The table lists 16 crystals that contain hafnium with their minimum optical phonon frequency and mean nearest-neighbour distance. All values were calculated with SevenNet-0 in SevenNet 0.13.0.

| crystal | structure | min. optical phonon at Γ (cm⁻¹) | mean nearest-neighbour distance (Å) |
|---|---|---|---|
| Hf2Ru3N5 | I4/mmm | -295.5 | 2.079 |
| SrSc2HfO6 | P4/mmm | -282.0 | 2.141 |
| HfCrN2 | P-6m2 | -96.5 | 2.180 |
| Hf2TiVO8 | Cm | -81.5 | 1.915 |
| BaHfAl6Ni4 | P6/mmm | -47.5 | 2.582 |
| KScHf2O6 | Amm2 | -43.8 | 2.104 |
| ZrHf3S8 | P-4m2 | 16.9 | 2.559 |
| Hf5As5O2 | C2/m | 30.2 | 2.385 |
| Hf4AlGaC2 | P-6m2 | 36.8 | 2.453 |
| Hf6C5N | P-3m1 | 59.9 | 2.304 |
| HfMnCo | Imma | 71.4 | 2.544 |
| ZrHfGe2O6 | R3m | 71.5 | 2.018 |
| ZrHf2N2 | R3m | 73.1 | 2.268 |
| Lu2HfSiO7 | Cm | 77.5 | 1.854 |
| Zr3HfSi4 | Pm | 97.7 | 2.603 |
| HfCrC2 | R-3m | 120.8 | 2.149 |

The mean nearest-neighbour distance ranges from 1.854 Å for Lu2HfSiO7 to 2.603 Å for Zr3HfSi4. Knowing the mean nearest-neighbour distance of a crystal here does not tell us much about its minimum optical phonon frequency. Compare SrSc2HfO6 with HfCrC2. Their mean nearest-neighbour distance is close, 2.141 Å and 2.149 Å. But the minimum optical phonon frequency is -282.0 cm⁻¹ for SrSc2HfO6 and 120.8 cm⁻¹ for HfCrC2. A negative value in this table marks an imaginary phonon frequency. An imaginary frequency means that the structure is not stable in this form. These calculations do not show whether all of these crystals can be made. Some of them exist only on paper.